### The density, formation energy and volume per atom of crystals of space group P3m1

The table lists the density, formation energy and volume per atom of 19 crystals of space group P3m1, calculated with optB88-vdW in VASP. Mean atomic masses follow from the composition and are not outputs of the calculations.

\begin{tabular}{lrrrr}
\hline
crystal & mean atomic mass (u) & density (g/cm³) & formation energy (eV/atom) & volume per atom (Å³) \\
\hline
GeC5 & 22.1 & 4.646 & 0.79 & 7.904 \\
WMoN2 & 77.0 & 12.466 & -0.49 & 10.250 \\
NbSi2C3 & 30.9 & 4.320 & 0.00 & 11.860 \\
HfTa2NbGa2Co6 & 93.9 & 11.639 & -0.32 & 13.391 \\
Si5Ge2C3 & 32.2 & 3.795 & 0.14 & 14.076 \\
AlCuAg & 66.1 & 7.215 & -0.02 & 15.220 \\
CuAuPd2 & 118.3 & 12.872 & -0.03 & 15.266 \\
Al2CuAu & 78.6 & 8.242 & -0.09 & 15.841 \\
TiGa2Ag & 73.8 & 7.017 & -0.01 & 17.463 \\
Si4GeC & 32.8 & 3.082 & 0.36 & 17.689 \\
InAuPd2Sn & 128.7 & 10.702 & -0.36 & 19.964 \\
AuPd2SnSb & 130.1 & 10.555 & -0.27 & 20.460 \\
Zr2Ta & 121.1 & 9.556 & 0.12 & 21.048 \\
BaAlSiH & 48.4 & 3.772 & -0.54 & 21.287 \\
GeSeS & 61.2 & 4.629 & -0.22 & 21.961 \\
Ga2InAs2P & 72.5 & 4.899 & -0.27 & 24.579 \\
Al3Ga3SbAs5 & 65.5 & 4.413 & -0.37 & 24.660 \\
GeBi3SbS7 & 87.1 & 5.745 & -0.47 & 25.188 \\
Ga2InSbAs2 & 87.6 & 5.263 & -0.21 & 27.654 \\
\hline
\end{tabular}

A higher mean atomic mass mostly goes with a higher density. The trend does not hold for Zr2Ta and WMoN2. Although the mean atomic mass of Zr2Ta is higher (121.1 u versus 77.0 u), its density, 9.556 g/cm³, is lower than that of WMoN2, 12.466 g/cm³. Heavier atoms would raise the density of Zr2Ta, but they occupy 21.048 Å³ each, compared with 10.250 Å³ in WMoN2. The larger volume per atom makes Zr2Ta the less dense of the two. BaAlSiH and GeC5 break the trend as well: the mean atomic mass of BaAlSiH is higher (48.4 u against 22.1 u), while its density is lower (3.772 g/cm³ against 4.646 g/cm³). Comparing BaAlSiH with GeC5, the former has the heavier atoms yet the lower density. The difference in volume per atom, 21.287 Å³ versus 7.904 Å³, explains this. The highest density belongs to CuAuPd2 (12.872 g/cm³), the lowest to Si4GeC (3.082 g/cm³).